Results for crystals that contain zirconium: effective electron mass, volume per atom and density

Listed below are the effective electron mass, volume per atom and density of 7 crystals that contain zirconium, as calculated with r2SCAN in VASP. The column with the mean atomic mass needs no calculation, since the formula alone determines it.

| crystal | electron mass (mₑ) | mean atomic mass (u) | volume per atom (Å³) | density (g/cm³) |
|---|---|---|---|---|
| ZrSi2Ge4SnO16 (Cm) | 0.35 | 33.86 | 9.71 | 5.791 |
| ZrPtSn2S8 (C2/m) | 0.42 | 65.02 | 22.89 | 4.716 |
| CaZrIn2O6 (R32) | 0.48 | 45.69 | 13.06 | 5.809 |
| SrCaZr2O6 (P4/mmm) | 0.52 | 40.61 | 14.11 | 4.779 |
| Y3ScZrHfO10 (Cm) | 0.60 | 46.34 | 15.03 | 5.119 |
| BaSrZrTiO6 (P4_2/mmc) | 0.65 | 46.00 | 13.42 | 5.692 |
| La3YZr4O14 (R-3m) | 0.90 | 49.75 | 14.06 | 5.874 |

On the whole, a higher density tends to come with a smaller volume per atom. This does not hold for La3YZr4O14 and ZrSi2Ge4SnO16. The density of La3YZr4O14 is higher (5.874 g/cm³ against 5.791 g/cm³), but its volume per atom of 14.06 Å³ is larger than the 9.71 Å³ of ZrSi2Ge4SnO16. Of all crystals here, ZrPtSn2S8 comes out with the lowest density, 4.716 g/cm³. At the other end is La3YZr4O14, with 5.874 g/cm³.